Calculations with SCAN in VASP gave the lattice parameter a and formation energy listed here for 8 crystals of space group P-4m2 that contain nitrogen. Mean atomic masses come from the formulas, not from the calculations.

```
crystal   mean atomic mass (u)  a (Å)  formation energy (eV/atom)
Y2AlInN4                    47   3.72                      -1.174
ScGaN2                      36   3.32                      -1.164
ScInN2                      47   3.51                      -0.982
ScBN2                       21   2.93                      -0.867
InAlN2                      42   3.28                      -0.823
Ga3InN4                     48   3.26                      -0.455
InBN2                       38   2.93                      -0.102
B2AsN                       28   2.98                       0.003
```

The lattice parameter a and the formation energy tend to move in opposite directions: a larger lattice parameter a usually goes with a lower formation energy. Ga3InN4 and ScBN2 go against this tendency. The lattice parameter a of Ga3InN4 is larger (3.26 Å against 2.93 Å), yet its formation energy is higher: -0.455 eV/atom against -0.867 eV/atom. B2AsN has the highest formation energy, 0.003 eV/atom, while Y2AlInN4 has the lowest, -1.174 eV/atom.